Table of transverse speed of sound and bulk modulus for crystals that contain oxygen

For 10 crystals that contain oxygen, the transverse speed of sound and bulk modulus were calculated with r2SCAN+D3(BJ), using VASP 6.6.1, and are collected in the following table.

| crystal | transverse speed of sound (km/s) | bulk modulus (GPa) |
|---|---|---|
| Cu2O (Pn-3m) | 0.74 | 130 |
| P2O3 (Fd-3m) | 1.59 | 9 |
| As2O3 (Fd-3m) | 1.69 | 14 |
| SrO (rock salt) | 3.50 | 96 |
| BaSnO3 (cubic perovskite) | 3.84 | 168 |
| BaCaSn2O6 (Fm-3m) | 4.05 | 173 |
| SrSnO3 (cubic perovskite) | 4.07 | 174 |
| CaSnO3 (cubic perovskite) | 4.24 | 178 |
| CaO (rock salt) | 5.00 | 121 |
| MgO (rock salt) | 6.26 | 176 |

A tendency can be seen for the transverse speed of sound to be higher where the bulk modulus is higher. Against this tendency, BaCaSn2O6 has a higher bulk modulus than CaO (173 GPa against 121 GPa) and still a lower transverse speed of sound (4.05 km/s against 5.00 km/s).